### Calculated volume per atom and band gap of crystals that contain hafnium

For 12 crystals that contain hafnium, the volume per atom and band gap were calculated with optB88-vdW, using CP2K, and are collected in the table that follows.

| crystal | volume per atom (Å³) | band gap (eV) |
|---|---|---|
| HfSnTe4 (P2/m) | 33.731 | 0.000 |
| HfTeSe (P3m1) | 28.726 | 0.000 |
| Hf4TeSe7 (Cm) | 26.635 | 0.348 |
| HfSeS (C2/m) | 23.814 | 0.671 |
| Hf3WSe3S5 (Pm) | 22.099 | 0.000 |
| HfS2 (Pa-3) | 20.393 | 0.500 |
| HfRu (CsCl type) | 16.942 | 0.000 |
| ZrHfMo2Si4 (Pmm2) | 16.866 | 0.000 |
| Sr2HfSnO6 (C2/m) | 13.764 | 3.868 |
| Hf3GeO8 (Immm) | 11.840 | 2.115 |
| HfO2 (P2_1/c) | 11.377 | 4.130 |
| ZrHf3O8 (Amm2) | 11.074 | 4.393 |

A larger band gap is generally accompanied by a smaller volume per atom in this table. One exception is HfSeS. Its band gap of 0.671 eV exceeds the 0.000 eV of ZrHfMo2Si4, while its volume per atom, at 23.814 Å³, is larger than that of ZrHfMo2Si4, at 16.866 Å³. Consider, too, Hf4TeSe7 and HfRu. Here Hf4TeSe7 has the larger band gap, 0.348 eV against 0.000 eV, while its volume per atom of 26.635 Å³ is larger than that of HfRu (16.942 Å³). The mean band gap is 3.627 eV among the 4 crystals that contain oxygen and 0.190 eV among the rest.